The bulk modulus and minimum optical phonon frequency of 6 crystals that contain cobalt appear in the table that follows. They come from calculations with rigid-ion Morse, carried out in LAMMPS. The mean atomic mass column is obtained from the formula alone, not from the computed results.

| crystal | bulk modulus (GPa) | mean atomic mass (u) | min. optical phonon at Γ (cm⁻¹) |
|---|---|---|---|
| Ti2CoNiO6 (R3) | 165.9 | 30.9 | 153.2 |
| MgCo3O4 (C2/m) | 161.5 | 33.1 | 147.4 |
| MgCo2O3 (Imm2) | 119.1 | 31.7 | 129.5 |
| MgCo5O6 (Cm) | 117.2 | 34.6 | 78.6 |
| MgCo7O8 (P3m1) | 117.2 | 35.3 | 43.8 |
| MgCoO2 (Ama2) | 106.7 | 28.8 | 62.0 |

The minimum optical phonon frequency and the bulk modulus broadly rise together: the crystals with a higher minimum optical phonon frequency are, for the most part, those with a higher bulk modulus. This does not hold for every pair. Although the minimum optical phonon frequency of MgCoO2 (62.0 cm⁻¹) is higher than that of MgCo7O8 (43.8 cm⁻¹), the bulk modulus of MgCoO2 is lower: 106.7 GPa against 117.2 GPa. The minimum optical phonon frequency is highest for Ti2CoNiO6 (153.2 cm⁻¹) and lowest for MgCo7O8 (43.8 cm⁻¹).